**Table of mean nearest-neighbour distance, formation energy and density for crystals of space group P-3m1**

The mean nearest-neighbour distance, formation energy and density given here for 9 crystals of space group P-3m1 are results of rVV10 calculations carried out with the unnamed code. The mean atomic mass is not a calculated result but follows from the formula.

```
crystal,mean atomic mass (u),mean nearest-neighbour distance (Å),formation energy (eV/atom),density (g/cm³)
Hf2TeS3,97,2.6294,-1.444,6.335
Zr3SiS8,47,2.4699,-1.345,3.507
HfVS4,60,2.4854,-1.276,4.853
ZrVS4,45,2.4964,-1.270,3.646
TiVS4,38,2.4136,-1.201,3.357
ZrSi3S8,36,2.3886,-0.773,3.007
Bi4SeS,158,3.0386,-0.189,8.334
Sb4SeS,100,2.8984,-0.123,5.699
As4SeS,68,2.6091,-0.045,5.006
```

A tendency is seen for the mean atomic mass to be higher in crystals whose density is higher. An exception is Hf2TeS3: its density is higher than that of Sb4SeS (6.335 g/cm³ against 5.699 g/cm³), yet its mean atomic mass is lower (97 u against 100 u).

For Sb4SeS, heavier atoms are combined with a lower density than for Hf2TeS3. The explanation lies in the volume per atom, which is 29.04 Å³ for Sb4SeS and only 25.37 Å³ for Hf2TeS3. The 3 crystals that contain selenium have a mean density of 6.346 g/cm³, the others one of 4.117 g/cm³.